Computed mean nearest-neighbour distance and density of states near the Fermi level of sheets that contain selenium

Here we gather the calculated mean nearest-neighbour distance and density of states near the Fermi level of 14 sheets that contain selenium. Every value was obtained with PBEsol using VASP.

<table>
<tr><th>crystal</th><th>mean nearest-neighbour distance (Å)</th><th>DOS within 0.2 eV of the Fermi level (states/eV per atom)</th></tr>
<tr><td>TiMoSe4</td><td>2.52</td><td>0.6</td></tr>
<tr><td>HfNbSe4</td><td>2.61</td><td>0.4</td></tr>
<tr><td>MoSnTeSe3</td><td>2.59</td><td>0.4</td></tr>
<tr><td>GeSnPbSe4</td><td>2.73</td><td>0.4</td></tr>
<tr><td>WMoSe6</td><td>2.38</td><td>0.4</td></tr>
<tr><td>Hf2V2Se5S3</td><td>2.47</td><td>0.3</td></tr>
<tr><td>AlInTe2Se</td><td>2.77</td><td>0.3</td></tr>
<tr><td>GePbSe2S2</td><td>2.50</td><td>0.3</td></tr>
<tr><td>Re2TeSe2S</td><td>2.47</td><td>0.3</td></tr>
<tr><td>Re2Se3S</td><td>2.44</td><td>0.2</td></tr>
<tr><td>TiSnSe4</td><td>2.58</td><td>0.2</td></tr>
<tr><td>HfSnSe4</td><td>2.67</td><td>0.2</td></tr>
<tr><td>Ti3SeS5</td><td>2.40</td><td>0.2</td></tr>
<tr><td>ZrSnTeSe3</td><td>2.69</td><td>0.2</td></tr>
</table>

Comparing the mean nearest-neighbour distance with the density of states near the Fermi level across the table, we find no consistent pattern connecting them. AlInTe2Se stands out with a mean nearest-neighbour distance of 2.77 Å, the largest in the table, while the mean nearest-neighbour distance of WMoSe6, at 2.38 Å, is the smallest. Although MoSnTeSe3 and TiSnSe4 hardly differ in mean nearest-neighbour distance (2.59 Å and 2.58 Å), they are clearly apart in density of states near the Fermi level, the values being 0.4 states/eV per atom for MoSnTeSe3 and 0.2 states/eV per atom for TiSnSe4.